Calculated values of electron affinity, effective electron mass and mean nearest-neighbour distance for 10 single layers that contain tellurium are collected in the table. The calculations used rev-vdW-DF2 in VASP.

| crystal | electron affinity (eV) | electron mass (mₑ) | mean nearest-neighbour distance (Å) |
|---|---|---|---|
| WMoTe2S2 | 3.94 | 0.50 | 2.51 |
| WTe2 | 3.79 | 0.32 | 2.73 |
| ZnBi2Te4 | 4.66 | 0.22 | 2.99 |
| Ge4TeSeS2 | 3.51 | 0.21 | 2.52 |
| Pb2TeSe | 3.71 | 0.15 | 2.97 |
| SnBiSbTe4 | 4.48 | 0.10 | 3.09 |
| GeSnBi4Te8 | 4.48 | 0.10 | 3.06 |
| GeSnSb4Te8 | 4.38 | 0.10 | 3.02 |
| GeSb2Te4 | 4.30 | 0.10 | 2.98 |
| GeBiSbTe4 | 4.36 | 0.09 | 3.02 |

Looking at the electron affinity alone, the range runs from 3.51 eV for Ge4TeSeS2 to 4.66 eV for ZnBi2Te4. On the whole, the crystals with a larger mean nearest-neighbour distance are also those with a larger electron affinity, with some exceptions. Pb2TeSe runs against this: its mean nearest-neighbour distance is larger than that of WMoTe2S2 (2.97 Å against 2.51 Å), yet its electron affinity, 3.71 eV, is smaller than the 3.94 eV of WMoTe2S2. ZnBi2Te4 and Pb2TeSe have nearly the same mean nearest-neighbour distance, 2.99 Å and 2.97 Å, yet clearly different values of electron affinity: 4.66 eV and 3.71 eV.